## Crystals that contain lithium: density, elastic constant C12, Debye temperature and elastic constant C11

The table covers 12 crystals that contain lithium. Its columns give the density, elastic constant C12, Debye temperature and elastic constant C11, computed with SevenNet-l3i5 in SevenNet.

| crystal | structure | density (g/cm³) | C12 (GPa) | elastic Debye temperature (K) | C11 (GPa) |
|---|---|---|---|---|---|
| CaLiAlCu | F-43m | 3.15 | 42 | 296 | 62 |
| LiLaRu2O6 | P4/mmm | 5.98 | 100 | 333 | 256 |
| Sr2Li2SeSF2 | P4mm | 3.75 | 22 | 345 | 104 |
| LiBeCuIr | F-43m | 10.25 | 173 | 356 | 235 |
| LiNi2Si | P6_3/mmc | 5.19 | 116 | 464 | 246 |
| NaLiTi4O6 | P-3m1 | 4.43 | 96 | 480 | 180 |
| Li2SnTeO6 | R3 | 5.49 | 60 | 567 | 217 |
| LiMgF3 | cubic perovskite | 2.45 | 29 | 574 | 138 |
| Li2TaNbO6 | P4/m | 5.42 | 105 | 598 | 223 |
| Li2NbSbO6 | R-3 | 4.92 | 67 | 626 | 255 |
| Li16Sb2N8O | R-3 | 2.98 | 44 | 684 | 169 |
| Li8GeO6 | R-3 | 2.96 | 66 | 714 | 177 |

Of all the crystals here, LiBeCuIr has the highest elastic constant C12: 173 GPa. At the other end sits Sr2Li2SeSF2, with 22 GPa. On the whole, a crystal with a higher elastic constant C12 also has a higher elastic constant C11. This is a tendency, not a law.

LiBeCuIr and LiLaRu2O6 break the pattern. With 173 GPa against 100 GPa, LiBeCuIr has the higher elastic constant C12. Its elastic constant C11 of 235 GPa is lower than the 256 GPa of LiLaRu2O6. Li2TaNbO6 and Li2NbSbO6 also break the pattern. Li2TaNbO6 has the higher elastic constant C12, at 105 GPa against 67 GPa. Yet its elastic constant C11 is lower: 223 GPa against 255 GPa. A near match in elastic constant C12 (67 GPa for Li2NbSbO6, 66 GPa for Li8GeO6) does not mean a near match in elastic constant C11. Here it is 255 GPa against 177 GPa.